For 10 point defects in crystals that contain bismuth, the table gives distance to the site's neighbours and change in volume per atom. The values come from r2SCAN calculations run in VASP.

| crystal | crystal structure | defect | mean distance to neighbours (Å) | change in volume (%) |
|---|---|---|---|---|
| Bi | R-3m | 12.5% Sn | 3.05 | -2.4 |
| LiBi | P4/mmm | Ge-doped, cell of 32 atoms | 3.10 | -1.7 |
| Na3BiO4 | P2/c | Li-doped, cell of 32 atoms | 2.35 | -1.6 |
| Li2Mg2BiAs | P-4m2 | 25% Sn | 2.83 | -0.7 |
| PtBi2 | P31m | 5.56% Pb | 2.80 | -0.3 |
| InAu2Bi | P-6m2 | Cd-doped, cell of 32 atoms | 2.92 | -0.3 |
| NaBi2 | cubic Laves | Pb-doped, cell of 24 atoms | 3.28 | 0.1 |
| CuBiSeO | P4/nmm | Co-doped, cell of 32 atoms | 2.64 | 0.5 |
| RbBi2 | cubic Laves | Cs-doped, cell of 24 atoms | 4.07 | 0.6 |
| La2BiO2 | I4/mmm | 25% C | 2.38 | 10.8 |

No clear trend links distance to the site's neighbours to change in volume per atom in this set.